The following 9 crystals that contain arsenic were calculated with PBEsol in VASP, and the table reports their formation energy and maximum zone-centre phonon frequency without LO shift.

```
crystal            formation energy (eV/atom)  max. phonon at Γ, no LO shift (cm⁻¹)
GaIn5As6 (P-4m2)                      -0.2019                                   239
Na3Ag3As2 (R-3m)                      -0.2544                                   261
CuGeAsSe (R3m)                        -0.1348                                   279
BaCaMg4As4 (P2/m)                     -0.9333                                   304
Ni2AsBr (P-4m2)                       -0.0127                                   325
AgAsF4 (Pmn2_1)                       -1.5865                                   549
NbAsO4 (Cmmm)                         -1.9680                                   689
K4BeAs2 (R-3m)                        -0.3842                                   778
B7As2P3N2 (Imm2)                      -0.1491                                   881
```

Comparing the maximum zone-centre phonon frequency without LO shift with the formation energy across the table reveals no consistent pattern. Of all entries, Ni2AsBr shows the highest formation energy (-0.0127 eV/atom). At the other end stands NbAsO4, with -1.9680 eV/atom.